Calculations with r2SCAN in GPAW provide the density, formation energy and mean nearest-neighbour distance of the 8 crystals of space group I4/mmm that contain germanium gathered in the table below. Unlike the other columns, the mean atomic mass requires no calculation of this kind, since it is fixed by the formula alone.

| crystal | density (g/cm³) | formation energy (eV/atom) | mean nearest-neighbour distance (Å) | mean atomic mass (u) |
|---|---|---|---|---|
| LaPd2Ge2 | 8.5 | -0.894 | 2.6906 | 99.4 |
| SrPd2Ge2 | 7.4 | -0.736 | 2.6971 | 89.1 |
| SrAg2Ge2 | 6.9 | -0.362 | 2.7298 | 89.7 |
| SrCd2Ge2 | 6.4 | -0.357 | 2.8196 | 91.5 |
| WGe2 | 12.1 | 0.103 | 2.6713 | 109.7 |
| TiGe2 | 6.7 | -0.217 | 2.7512 | 64.4 |
| Ge3Te2S | 5.8 | 0.003 | 2.7786 | 84.2 |
| SrZn2Ge2 | 6.0 | -0.415 | 2.7203 | 72.7 |

Of the crystals listed, SrCd2Ge2 has the largest mean nearest-neighbour distance, 2.8196 Å, and WGe2 the smallest, at 2.6713 Å. The mean nearest-neighbour distance broadly moves against the density, so that crystals whose density is higher tend to have a mean nearest-neighbour distance that is smaller. Compare TiGe2 and SrZn2Ge2. Although the density of TiGe2 is higher (6.7 g/cm³ against 6.0 g/cm³), its mean nearest-neighbour distance (2.7512 Å) is larger than the 2.7203 Å of SrZn2Ge2.